The table below lists the layer spacing, work function and density of states near the Fermi level of 6 sheets that contain tellurium, calculated at the PBE+D3(BJ) level with Quantum ESPRESSO.

| crystal | form | layer spacing (Å) | work function (eV) | DOS within 0.2 eV of the Fermi level (states/eV per atom) |
|---|---|---|---|---|
| B2TeS2 | turned 180°, S over S | 10.02 | 3.71 | 0.29 |
| Ge2P2Te | turned 180°, P over P | 10.86 | 4.84 | 0.25 |
| As2TeC2 | 2 layers | 9.18 | 4.64 | 0.22 |
| In2Te3 | 2 layers | 9.36 | 5.18 | 0.36 |
| SiTe2 | 3 layers | 6.52 | 4.73 | 0.47 |
| CuTe | 3 layers | 6.85 | 4.41 | 0.37 |

Of all entries, Ge2P2Te shows the largest layer spacing, 10.86 Å, and SiTe2 the smallest, 6.52 Å. The density of states near the Fermi level tends to decrease as the layer spacing increases, so that crystals whose layer spacing is larger mostly show a lower density of states near the Fermi level. Not all pairs follow the trend. For B2TeS2, the layer spacing is larger than for As2TeC2 (10.02 Å against 9.18 Å), while the density of states near the Fermi level of B2TeS2 (0.29 states/eV per atom) is higher than that of As2TeC2 (0.22 states/eV per atom).